For 15 films that contain zinc I calculated the density of states near the Fermi level and mean nearest-neighbour distance with PBEsol, using Quantum ESPRESSO. The results are in the table below.

| crystal | crystal structure | film | DOS within 0.2 eV of the Fermi level (states/eV per atom) | mean nearest-neighbour distance (Å) |
|---|---|---|---|---|
| ZnBe2Ni3(110) | – | 11 Å, Zn at the surface | 0.31 | 2.23 |
| ZnCoAsBr(11-20) | R3m | 5.3 Å | 0.77 | 2.31 |
| ZnAlGa2Cu2(110) | – | 8 Å, Zn at the surface | 0.32 | 2.44 |
| ZnNi(110) | P4/mmm | 7.5 Å | 0.50 | 2.44 |
| ZnAl4Cu(100) | I422 | 12.2 Å | 0.39 | 2.51 |
| NbZn2Fe(110) | P4/mmm | 7.7 Å | 0.65 | 2.54 |
| MnZn(110) | CsCl type | 10.4 Å | 0.78 | 2.54 |
| Zr2ZnAl2Ni(010) | C2/m | 5.7 Å | 0.83 | 2.56 |
| Mn2ZnAl(110) | P4/mmm | 5.7 Å | 0.80 | 2.56 |
| Zn2PdPt(110) | Pmmm | 6.6 Å | 0.35 | 2.58 |
| LiZn2CdPt4(110) | – | 8 Å, Li at the surface | 0.41 | 2.60 |
| ScZn3(0001) | P6_3/mmc | 4.3 Å | 1.08 | 2.66 |
| TiZn3(111) | Cu3Au type | 11.1 Å | 0.82 | 2.68 |
| ZnPt3(111) | Cu3Au type | 6.7 Å | 0.99 | 2.71 |
| Zr4ZnPt(100) | C2/m | 21.7 Å | 1.03 | 2.83 |

Density of states near the Fermi level ranges from 0.31 states/eV per atom for ZnBe2Ni3(110) up to 1.08 states/eV per atom for ScZn3(0001). On the whole, density of states near the Fermi level rises with mean nearest-neighbour distance in this table, with some exceptions. One case against the trend: for Zn2PdPt(110) the mean nearest-neighbour distance is 2.58 Å and the density of states near the Fermi level is 0.35 states/eV per atom, for ZnCoAsBr(11-20) the mean nearest-neighbour distance is 2.31 Å and the density of states near the Fermi level is 0.77 states/eV per atom. The larger mean nearest-neighbour distance here comes with the lower density of states near the Fermi level. I also found LiZn2CdPt4(110) and MnZn(110) going against it. With 2.60 Å against 2.54 Å, LiZn2CdPt4(110) has a larger mean nearest-neighbour distance than MnZn(110), while its density of states near the Fermi level of 0.41 states/eV per atom is lower than that of MnZn(110), which is 0.78 states/eV per atom. Zr2ZnAl2Ni(010) and Zn2PdPt(110) are close in mean nearest-neighbour distance, at 2.56 Å and 2.58 Å, yet their densities of states near the Fermi level are 0.83 states/eV per atom and 0.35 states/eV per atom.